For 17 crystals of space group P3m1 that contain nitrogen, the table lists the maximum zone-centre phonon frequency without LO shift, product of resistivity and mean free path and elastic constant C13 as computed with PBEsol. I ran all calculations in VASP 6.6.1.

| crystal | max. phonon at Γ, no LO shift (cm⁻¹) | resistivity × mean free path (×10⁻¹⁶ Ω m²) | C13 (GPa) |
|---|---|---|---|
| WMoN2 | 744.62 | 9.1 | 252 |
| NbVN2 | 656.70 | 15.1 | 209 |
| TiWN | 612.09 | 10.0 | 191 |
| Zr2NbCN2 | 613.88 | 9.5 | 187 |
| TaVN | 589.73 | 10.1 | 179 |
| HfTi2CN2 | 650.11 | 9.2 | 169 |
| TiMoN | 600.12 | 11.3 | 159 |
| ZrNbCN | 710.40 | 21.6 | 149 |
| HfNbCN | 725.61 | 24.9 | 147 |
| Ta2VCN2 | 691.84 | 12.9 | 140 |
| ZrHf2C2N | 655.80 | 15.4 | 138 |
| TiTaN | 579.25 | 22.7 | 137 |
| Hf2TiC2N | 672.95 | 14.3 | 137 |
| NbGaN2 | 598.63 | 15.5 | 130 |
| TiNbN | 570.62 | 29.0 | 125 |
| HfWCN | 726.89 | 15.6 | 124 |
| Ga2SbAsN2 | 565.06 | 35.8 | 42 |

Crystals with a higher elastic constant C13 tend to have a smaller product of resistivity and mean free path. An exception is found for ZrNbCN and Hf2TiC2N: the elastic constant C13 of ZrNbCN is higher (149 GPa against 137 GPa), yet its product of resistivity and mean free path is larger (21.6 ×10⁻¹⁶ Ω m² against 14.3 ×10⁻¹⁶ Ω m²).

Whether all of these crystals can actually be made is not addressed by the calculations, and some of them exist only on paper.